We calculated the elastic constant C12, maximum zone-centre phonon frequency without LO shift and mean nearest-neighbour distance of 17 crystals that contain palladium with EAM in LAMMPS, and the table collects the results.

```json
[
  {"crystal": "Fe4Co3Pd (P4/mmm)", "C12 (GPa)": 167, "max. phonon at Γ, no LO shift (cm⁻¹)": 311.85, "mean nearest-neighbour distance (Å)": 2.46},
  {"crystal": "FeCoNiPd (P4mm)", "C12 (GPa)": 159, "max. phonon at Γ, no LO shift (cm⁻¹)": 276.22, "mean nearest-neighbour distance (Å)": 2.47},
  {"crystal": "CoNi2Pd (F-43m)", "C12 (GPa)": 144, "max. phonon at Γ, no LO shift (cm⁻¹)": 245.37, "mean nearest-neighbour distance (Å)": 2.52},
  {"crystal": "Fe2Co2Pd3 (I4mm)", "C12 (GPa)": 124, "max. phonon at Γ, no LO shift (cm⁻¹)": 283.79, "mean nearest-neighbour distance (Å)": 2.55},
  {"crystal": "Ni3Pd (Cu3Au type)", "C12 (GPa)": 134, "max. phonon at Γ, no LO shift (cm⁻¹)": 280.10, "mean nearest-neighbour distance (Å)": 2.57},
  {"crystal": "CoNi2Pd2 (I4mm)", "C12 (GPa)": 95, "max. phonon at Γ, no LO shift (cm⁻¹)": 266.24, "mean nearest-neighbour distance (Å)": 2.57},
  {"crystal": "FeCo2Pd (P4/mmm)", "C12 (GPa)": 149, "max. phonon at Γ, no LO shift (cm⁻¹)": 268.11, "mean nearest-neighbour distance (Å)": 2.59},
  {"crystal": "Ni2PdPt (P4/mmm)", "C12 (GPa)": 123, "max. phonon at Γ, no LO shift (cm⁻¹)": 252.49, "mean nearest-neighbour distance (Å)": 2.60},
  {"crystal": "Co2Ni2PdPt3 (P4mm)", "C12 (GPa)": 143, "max. phonon at Γ, no LO shift (cm⁻¹)": 249.83, "mean nearest-neighbour distance (Å)": 2.60},
  {"crystal": "NiPdPt (P3m1)", "C12 (GPa)": 181, "max. phonon at Γ, no LO shift (cm⁻¹)": 240.08, "mean nearest-neighbour distance (Å)": 2.60},
  {"crystal": "Ni3Pd2Pt3 (P4mm)", "C12 (GPa)": 186, "max. phonon at Γ, no LO shift (cm⁻¹)": 246.92, "mean nearest-neighbour distance (Å)": 2.61},
  {"crystal": "Fe2PdPt (I4/mmm)", "C12 (GPa)": 172, "max. phonon at Γ, no LO shift (cm⁻¹)": 247.44, "mean nearest-neighbour distance (Å)": 2.62},
  {"crystal": "Al2Pd (antifluorite)", "C12 (GPa)": 82, "max. phonon at Γ, no LO shift (cm⁻¹)": 209.91, "mean nearest-neighbour distance (Å)": 2.62},
  {"crystal": "NiPd (I4_1/amd)", "C12 (GPa)": 147, "max. phonon at Γ, no LO shift (cm⁻¹)": 243.12, "mean nearest-neighbour distance (Å)": 2.64},
  {"crystal": "TiPd5 (F-43m)", "C12 (GPa)": 140, "max. phonon at Γ, no LO shift (cm⁻¹)": 319.83, "mean nearest-neighbour distance (Å)": 2.72},
  {"crystal": "Fe2Ag3Pd3 (P4mm)", "C12 (GPa)": 126, "max. phonon at Γ, no LO shift (cm⁻¹)": 216.27, "mean nearest-neighbour distance (Å)": 2.72},
  {"crystal": "Pd2Pt7 (P-31m)", "C12 (GPa)": 241, "max. phonon at Γ, no LO shift (cm⁻¹)": 185.08, "mean nearest-neighbour distance (Å)": 2.75}
]
```

Among these crystals, Al2Pd has the lowest elastic constant C12, 82 GPa, while that of Pd2Pt7 is highest, 241 GPa. No clear link between elastic constant C12 and maximum zone-centre phonon frequency without LO shift can be seen in these values. Fe2Co2Pd3 and Fe2Ag3Pd3 have nearly the same elastic constant C12, 124 GPa and 126 GPa, but clearly different maximum zone-centre phonon frequencies without LO shift, 283.79 cm⁻¹ and 216.27 cm⁻¹.